For 13 crystals that contain gallium, the formation energies were calculated with PBEsol using Quantum ESPRESSO 7.5. The results are collected in the following table. Unlike the other columns, the mean atomic mass is derived from the formula alone and not from the calculations.

| crystal | structure | formation energy (eV/atom) | mean atomic mass (u) |
|---|---|---|---|
| Cr3Ga2Mo3 | R32 | -0.09 | 73 |
| Ga3In2SbAs4 | I-4m2 | -0.19 | 86 |
| GaIn6As7 | R3m | -0.20 | 92 |
| Ga4SbAs2P | P-42m | -0.25 | 73 |
| V2Ga5 | P4/mbm | -0.27 | 64 |
| Ga2InP3 | Cmc2_1 | -0.32 | 58 |
| Al6Ga4In2As3P9 | P1 | -0.41 | 49 |
| AlGaInN3 | P2_1 | -0.71 | 42 |
| YScGa2N4 | P4mm | -1.00 | 41 |
| Y2Al3Ga3N8 | Pm | -1.06 | 36 |
| Y2ScGaN4 | C2/m | -1.38 | 44 |
| AlGaHg2O4 | P-3m1 | -1.55 | 70 |
| ScAl4Ga2InO12 | Pm | -2.60 | 30 |

Crystals with a higher formation energy tend to have a higher mean atomic mass as well, although the relation is not strict. The trend does not hold for all pairs. The formation energy of AlGaInN3 is higher than that of AlGaHg2O4 (-0.71 eV/atom against -1.55 eV/atom), but its mean atomic mass is lower (42 u against 70 u). Among the entries, Cr3Ga2Mo3 has the highest formation energy, at -0.09 eV/atom, and ScAl4Ga2InO12 has the lowest formation energy, at -2.60 eV/atom.